## Computed effective electron mass and band gap for crystals that contain aluminium

For 8 crystals that contain aluminium, the table gives the effective electron mass and band gap as obtained from PBE+D3(BJ) calculations carried out with CP2K. The atomic positions and cell shapes had already been relaxed with PBEsol before the present calculations. No calculation enters the mean atomic mass. It follows from the formula of each crystal.

```
crystal,electron mass (mₑ),band gap (eV),mean atomic mass (u)
AlGa8InAs10 (P-4),0.026,0.41,72.44
Al5As2P3 (R3m),0.334,1.41,37.77
Zn2AlGa2InO8 (Pm),0.226,1.50,38.57
Al3GaIn2N6 (Cm),0.205,1.63,38.70
Al2Ga3InN6 (Cm),0.199,1.78,38.50
ZnAlInO4 (Imma),0.257,2.18,38.74
Al3InB2N6 (P1),0.436,3.26,25.12
Al3GaF12 (Im-3m),0.617,6.13,23.67
```

Of the crystals listed, Al3GaF12 has the largest band gap, 6.13 eV, and AlGa8InAs10 the smallest, 0.41 eV. On the whole, the band gap is larger where the effective electron mass is larger. Al5As2P3 and Al2Ga3InN6 show that the rule can fail. The effective electron mass is larger for Al5As2P3 (0.334 mₑ) than for Al2Ga3InN6 (0.199 mₑ), whereas the band gap is smaller for Al5As2P3 (1.41 eV) than for Al2Ga3InN6 (1.78 eV).